UPET was used to compute the surface energy and mean nearest-neighbour distance of 10 films with (001) faces that contain silicon with PET-OMat-S. The table collects the results.

```
crystal        crystal structure    film  surface energy (J/m²)  mean nearest-neighbour distance (Å)
SiGeO4(001)              P-42_1m  16.7 Å                    2.3                               1.8110
SiC(001)               rock salt   4.1 Å                    1.2                               1.9891
CoRuSi2(001)                P2_1   4.6 Å                    1.9                               2.3507
NiPdSiGe(001)             P2_1/m  12.0 Å                    1.1                               2.3626
TiPtSi(001)                 Pnma  11.1 Å                    2.1                               2.4863
NbSi2(001)                I4/mmm   4.1 Å                    1.8                               2.5511
MoSi2(001)                I4/mmm  11.7 Å                    2.1                               2.5580
WSi2(001)                 I4/mmm  11.8 Å                    2.3                               2.5682
ZrTiSiGe(001)             P2_1/m  13.6 Å                    2.2                               2.5779
SrSi2(001)                P4_332   4.9 Å                    0.7                               2.6360
```

The surface energy and the mean nearest-neighbour distance show no clear link in this table.